Point defects in crystals that contain carbon: maximum shift of a host atom, outward shift of the neighbours and defect formation energy

For 19 point defects in crystals that contain carbon, this entry gives maximum shift of a host atom, outward shift of the neighbours and defect formation energy as obtained from PET-MAD-S 1.6 calculations in UPET.

```
crystal,crystal structure,defect,max. shift of a host atom (Å),mean outward shift of neighbours (Å),defect formation energy (eV)
Zr3CN2,P-3m1,"N-on-C antisite, cell of 36 atoms",0.0,0.0,-1.73
TaNbC2,R-3m,"Ta-on-Nb antisite, cell of 28 atoms",0.0,0.0,-0.08
Zr2CS,P6_3/mmc,"S vacancy, cell of 31 atoms",0.0,0.0,4.37
Nb2PC,P6_3/mmc,"P vacancy, cell of 31 atoms",0.0,0.0,2.43
Nb4PC2S,P-6m2,"S vacancy, +2.4% biaxial strain in the (0001) plane, cell of 31 atoms",0.0,0.0,3.05
Si2GeC,R3m,"Ge-on-Si antisite (4-fold site), cell of 28 atoms",0.1,0.0,0.56
SiC,wurtzite,"C vacancy, cell of 35 atoms",0.1,0.0,4.58
ZrTa2C3,P-3m1,"C vacancy (next to 3 Ta and 3 Zr), cell of 23 atoms",0.1,0.1,1.30
Ta3NbC4,I4/mmm,"Nb vacancy, cell of 31 atoms",0.1,0.0,3.91
Zr2Hf2C3,R3m,"Hf vacancy (site 1 of 2), cell of 27 atoms",0.1,0.1,7.02
HfAl2W3C2,P3m1,"Hf-on-W antisite (site 3 of 3), cell of 32 atoms",0.1,0.0,-2.08
TaC,P6_3mc,"Ta vacancy (site 1 of 2), cell of 31 atoms",0.1,0.1,3.59
Hf2TaC3,Immm,"C vacancy (site 2 of 2), cell of 29 atoms",0.2,0.1,1.43
Zr3Ti2C5,C2/m,"C vacancy (site 1 of 3), cell of 29 atoms",0.2,0.1,0.68
Zr4MoC5,R-3m,"Mo-on-Zr antisite (site 1 of 2), cell of 30 atoms",0.2,0.0,2.09
Si6GeC5,Pmm2,"C-on-Si antisite (site 2 of 4), cell of 48 atoms",0.3,-0.2,2.72
Si5C,Imm2,"C-on-Si antisite (next to 2 C), cell of 30 atoms",0.3,-0.3,2.82
Si7C,Amm2,"C vacancy, cell of 31 atoms",0.4,0.1,1.47
ZnSnTeC,R3m,"Te-on-Zn antisite, cell of 28 atoms",0.8,0.8,3.47
```

Of the crystals listed, the Hf vacancy in Zr2Hf2C3 has the highest defect formation energy, 7.02 eV, and the Hf-on-W antisite in HfAl2W3C2 the lowest, −2.08 eV. Sorting the table by defect formation energy does not bring the maximum shifts of a host atom into any clear order.